Calculations with PET-MAD-S 1.6 in UPET 0.3.1 have given us the Debye temperature and longitudinal speed of sound of 8 crystals that contain tellurium, which are set out in the table below.

| crystal | structure | elastic Debye temperature (K) | longitudinal speed of sound (km/s) |
|---|---|---|---|
| ReTeS | F-43m | 257.0 | 3.86 |
| Pb6TeSe2S3 | C2/m | 182.4 | 2.95 |
| Cd10Te8SeS | Pm | 157.0 | 3.19 |
| Li2HgSiTeSe3 | Cm | 203.5 | 3.35 |
| Mg6Te4SeS | C2/m | 322.8 | 4.72 |
| Mg3CdTe4 | P-43m | 170.2 | 3.47 |
| Cs4Hg2Te3S | Pm | 86.3 | 1.88 |
| CdHg4Te4Se | P1 | 133.4 | 2.77 |

Looking across the table, the longitudinal speed of sound and the Debye temperature mostly move together, so that a higher longitudinal speed of sound usually comes with a higher Debye temperature. This tendency does not hold everywhere. Cd10Te8SeS has a higher longitudinal speed of sound than Pb6TeSe2S3 (3.19 km/s against 2.95 km/s), yet its Debye temperature of 157.0 K is lower than the 182.4 K of Pb6TeSe2S3. The 3 crystals that contain mercury have a mean longitudinal speed of sound of 2.67 km/s, against 3.64 km/s for the remaining ones. The calculations do not establish that all of these crystals can be made, and some of them are purely hypothetical.